Here are the calculated volume per atom and shortest interatomic distance for 7 crystals of space group I4_1/amd, obtained with PBEsol in the unnamed plane-wave code.

```
crystal  volume per atom (Å³)  shortest distance (Å)
TiAl2                    15.6                  2.706
LaSi2                    21.0                  2.351
Sn                       26.9                  3.022
CaSi2                    20.0                  2.288
ZrSiO4                   10.9                  1.630
HfSiO4                   10.8                  1.630
FeB                       7.8                  1.791
```

- On the whole, the shortest interatomic distance is larger where the volume per atom is larger.
- Not every pair follows the tendency. ZrSiO4 has a larger volume per atom than FeB (10.9 Å³ against 7.8 Å³), yet its shortest interatomic distance of 1.630 Å is smaller than the 1.791 Å of FeB.
- The 4 crystals that contain silicon have a mean shortest interatomic distance of 1.975 Å. For the others the mean is 2.506 Å.